For 10 crystals of space group R3, the table gives the mean nearest-neighbour distance, band gap and effective electron mass as calculated with PBEsol. The calculations were run in Quantum ESPRESSO 7.5.

| crystal | mean nearest-neighbour distance (Å) | band gap (eV) | electron mass (mₑ) |
|---|---|---|---|
| KLiBi2O6 | 2.1479 | 0.314 | 0.968 |
| YIn3O6 | 2.1371 | 2.001 | 0.256 |
| MgZnSn2O6 | 2.0367 | 1.971 | 0.237 |
| ZrTiMn2O6 | 1.9988 | 1.352 | 2.208 |
| MgZn3Cd2O6 | 1.9975 | 0.615 | 0.133 |
| Al2Ga3Bi3O12 | 1.9605 | 1.950 | 1.751 |
| ZnCdGe2O6 | 1.9300 | 1.955 | 0.211 |
| Mg2SiGeO6 | 1.8532 | 4.664 | 0.400 |
| Al5BN6 | 1.7605 | 4.311 | 0.348 |
| CaMgSiCO6 | 1.5826 | 4.085 | 0.751 |

There is no clear connection here between the band gap and the effective electron mass. The largest effective electron mass in the table belongs to ZrTiMn2O6 (2.208 mₑ), and the smallest to MgZn3Cd2O6 (0.133 mₑ). Compare Al2Ga3Bi3O12 and ZnCdGe2O6: the band gap is nearly equal (1.950 eV and 1.955 eV), yet the effective electron mass differs clearly (1.751 mₑ and 0.211 mₑ).

Calculations with PBEsol generally give band gaps that are smaller than the measured ones.